This table gives maximum zone-centre phonon frequency without LO shift, band gap and elastic constant C33 for 10 crystals of four elements. None of these values are measured. They come from PBEsol calculations carried out in VASP. Unlike the other columns, the mean atomic mass follows from the chemical formula and needs no calculation.

| crystal | structure | mean atomic mass (u) | max. phonon at Γ, no LO shift (cm⁻¹) | band gap (eV) | C33 (GPa) |
|---|---|---|---|---|---|
| CsAlC2O6 | R-3 | 28.0 | 1437.5 | 4.60 | 71.04 |
| Al4Sb2AsP | P3m1 | 57.2 | 419.6 | 0.29 | 131.63 |
| BaNaTa2O6 | P4/mmm | 61.8 | 782.8 | 0.00 | 421.10 |
| CaSnPbCl6 | P312 | 64.3 | 234.2 | 2.81 | 32.91 |
| KLiMgTe2 | I-4m2 | 65.1 | 323.7 | 2.15 | 36.22 |
| VWCN | P3m1 | 65.2 | 730.6 | 0.00 | 905.43 |
| InCd2CuSe4 | I-42m | 89.9 | 200.4 | 0.00 | 73.57 |
| In3CuP2Te2 | P-4m2 | 90.6 | 303.6 | 0.00 | 80.29 |
| ZnCd3TeSe3 | P3m1 | 95.9 | 218.3 | 0.48 | 88.53 |
| HfTaAlC | P-6m2 | 99.6 | 650.1 | 0.00 | 292.08 |

The elastic constant C33 is highest for VWCN (905.43 GPa) and lowest for CaSnPbCl6 (32.91 GPa). The elastic constant C33 and the band gap tend to move in opposite directions here: a higher elastic constant C33 usually comes with a smaller band gap. The trend does not hold for Al4Sb2AsP and InCd2CuSe4. The elastic constant C33 is 131.63 GPa for Al4Sb2AsP and 73.57 GPa for InCd2CuSe4, while the band gap is 0.29 eV and 0.00 eV respectively, so the band gap of Al4Sb2AsP is larger. Averaged over the 3 crystals that contain carbon, the elastic constant C33 is 422.85 GPa. For the remaining crystals the mean is 123.46 GPa.